Formation energy, lattice parameter a and density of crystals of space group P-3m1 that contain bromine

Calculations with MACE-MPA-0 in MACE give the formation energy, lattice parameter a and density for the 8 crystals of space group P-3m1 that contain bromine in the table below. Unlike the other columns, the mean atomic mass needs no calculation of this kind, since the formula alone fixes it.

| crystal | formation energy (eV/atom) | a (Å) | density (g/cm³) | mean atomic mass (u) |
|---|---|---|---|---|
| Na3I2Br | −1.4944 | 4.52 | 3.436 | 67.11 |
| K3I2Br | −1.7081 | 4.97 | 2.884 | 75.17 |
| Ag3IBr2 | −0.4033 | 4.23 | 6.390 | 101.72 |
| Rb3I2Br | −1.7195 | 5.15 | 3.369 | 98.35 |
| Cu3IBr2 | −0.1275 | 3.93 | 6.226 | 79.56 |
| K3IBr2 | −1.7958 | 4.86 | 2.757 | 67.33 |
| Ag3I2Br | −0.3574 | 4.30 | 6.538 | 109.55 |
| Li6Br3N | −1.1535 | 3.79 | 2.940 | 29.54 |

If we compare two crystals, the one with the higher formation energy will in most cases have the smaller lattice parameter a. Ag3I2Br and Li6Br3N go against the tendency. Although the formation energy of Ag3I2Br is higher (−0.3574 eV/atom versus −1.1535 eV/atom), its lattice parameter a is larger than that of Li6Br3N (4.30 Å versus 3.79 Å). Along Na3I2Br 4.52 Å, K3I2Br 4.97 Å, Rb3I2Br 5.15 Å, where a single element moves down its group, the lattice parameter a increases steadily.